For 12 crystals of space group P3m1, the table gives the minimum direct gaps that ABINIT 10.8.3 yields at the PBEsol level. The column for mean atomic mass follows directly from each formula and involves no calculation of the crystal.

| crystal | minimum direct gap (eV) | mean atomic mass (u) |
|---|---|---|
| Al5GaN6 | 3.4 | 24.1 |
| MgZn7O8 | 0.8 | 38.1 |
| ZnPbSe2 | 1.3 | 107.6 |
| Al2GaSb3 | 0.5 | 81.5 |
| ZnCd5S6 | 1.0 | 68.3 |
| ScAl2N3 | 3.0 | 23.5 |
| BaZn2AsP | 0.5 | 74.8 |
| Al2AsP | 1.9 | 40.0 |
| CaGaSnH | 0.9 | 57.4 |
| ScGa2InO6 | 2.0 | 39.5 |
| AlGaBN3 | 3.2 | 24.9 |
| AlIn2As3 | 0.2 | 80.2 |

- Al5GaN6 shows the largest minimum direct gap in the table (3.4 eV), while AlIn2As3 shows the smallest (0.2 eV).
- A higher mean atomic mass tends to go with a smaller minimum direct gap in this set.
- An exception is ZnPbSe2, whose mean atomic mass of 107.6 u is higher than that of MgZn7O8 (38.1 u), while its minimum direct gap, 1.3 eV, is larger than that of MgZn7O8, 0.8 eV.
- Splitting the table, we find a mean minimum direct gap of 3.2 eV for the 3 crystals that contain nitrogen and of 1.0 eV for all others.

Whether all of these crystals can be made lies beyond what such calculations show, and some are known only on paper.